For 9 crystals that contain oxygen, we calculated the density of states near the Fermi level and maximum atomic spin moment with LDA, using SIESTA, and the results are collected in the table below. The crystal structures used here had been relaxed beforehand with a different method, PBE+D3(BJ).

\begin{tabular}{lrrr}
\hline
crystal & structure & DOS within 0.2 eV of the Fermi level (states/eV per atom) & max. spin moment of an atom (μB) \\
\hline
CuSnO2 & Imma & 0.5 & 0.00 \\
Sr2CoBr2O2 & I4/mmm & 0.8 & 2.01 \\
VBrO & Pmmn & 0.9 & 1.92 \\
NaTiWO4 & P3m1 & 0.5 & 0.55 \\
Sr2FeBr2O2 & I4/mmm & 0.4 & 3.18 \\
LiTi3O6 & P-3m1 & 0.6 & 0.40 \\
VAuO2 & R-3m & 0.5 & 0.85 \\
Mg2CuHgO4 & R3m & 0.2 & 0.54 \\
TiCuBi2O6 & P4mm & 0.3 & 0.56 \\
\hline
\end{tabular}

The largest maximum atomic spin moment in the table belongs to Sr2FeBr2O2 (3.18 μB), and the smallest belongs to CuSnO2 (0.00 μB). The data give no clear sign that the maximum atomic spin moment depends on the density of states near the Fermi level in this set. Averaged over the 3 crystals that contain bromine, the maximum atomic spin moment is 2.37 μB, compared with 0.48 μB for the remaining ones.

These results do not indicate whether each crystal can be made in practice, and some of the structures exist only on paper.